## Calculated Young's modulus, mean nearest-neighbour distance, longitudinal speed of sound and density of crystals that contain mercury

Stillinger-Weber calculations in LAMMPS give the Young's modulus, mean nearest-neighbour distance, longitudinal speed of sound and density shown below for 9 crystals that contain mercury.

```
crystal	Young's modulus (GPa)	mean nearest-neighbour distance (Å)	longitudinal speed of sound (km/s)	density (g/cm³)
ZnCd8Hg3Se10S2 (P1)	75	2.56	3.9	6.2
Cd4HgTe5 (Imm2)	49	2.80	3.3	6.3
ZnCdHgSe3 (C222)	66	2.55	3.7	6.5
Cd2Hg2Te3Se (R3m)	48	2.73	3.1	7.0
ZnCdHg2Te4 (Cm)	46	2.73	3.1	7.0
ZnHg2TeS2 (Imm2)	65	2.47	3.7	7.0
ZnHg3Se2S2 (Pm)	63	2.47	3.6	7.3
Hg6Te4SeS (C222)	43	2.68	2.9	8.1
Hg8Te6SeS (Pmm2)	40	2.69	2.8	8.1
```

Broadly, a crystal with a higher longitudinal speed of sound also has a higher Young's modulus. Averaged over the 6 crystals that contain tellurium, the Young's modulus is 48 GPa. For the rest it is 68 GPa.